**Calculated mean nearest-neighbour distance and surface energy of films that contain magnesium**

PET-OMAD-S calculations in UPET give the mean nearest-neighbour distance and surface energy shown below for 15 films that contain magnesium.

| crystal | crystal structure | film | mean nearest-neighbour distance (Å) | surface energy (J/m²) |
|---|---|---|---|---|
| MgSiN2(010) | Pna2_1 | 16.2 Å | 1.81 | 2.08 |
| MgZnO2(11-20) | P3m1 | 4.9 Å | 1.91 | 1.29 |
| MgC2(001) | I4/mmm | 14.1 Å | 1.57 | 1.06 |
| Mg3ZnS4(11-20) | R-3m | 5.5 Å | 2.48 | 1.02 |
| MgO(001) | rock salt | 4.2 Å | 2.11 | 0.99 |
| Mg2ZnO3(010) | Immm | 4.2 Å | 2.10 | 0.90 |
| MgAg(10-10) | R-3m | 5.2 Å | 2.71 | 0.86 |
| LiMg2(10-10) | P-3m1 | 8.2 Å | 3.04 | 0.60 |
| MgS(11-20) | wurtzite | 14.1 Å | 2.41 | 0.58 |
| MgS2(11-20) | R-3m | 3.9 Å | 2.20 | 0.54 |
| MgZn3SeS3(11-20) | R3m | 7.9 Å | 2.30 | 0.45 |
| MgZnCd2S4(11-20) | P3m1 | 6.0 Å | 2.38 | 0.44 |
| MgPb2(11-20) | P-6m2 | 6.9 Å | 3.07 | 0.42 |
| MgPb(100) | C2/m | 11.0 Å | 3.13 | 0.39 |
| MgHgTe2(11-20) | R3m | 4.6 Å | 2.73 | 0.22 |

The highest surface energy belongs to MgSiN2(010) (2.08 J/m²), the lowest to MgHgTe2(11-20) (0.22 J/m²). A higher surface energy mostly goes with a smaller mean nearest-neighbour distance. Compared with MgS2(11-20), Mg3ZnS4(11-20) has a higher surface energy (1.02 J/m², 0.54 J/m²) and still a larger mean nearest-neighbour distance (2.48 Å, 2.20 Å).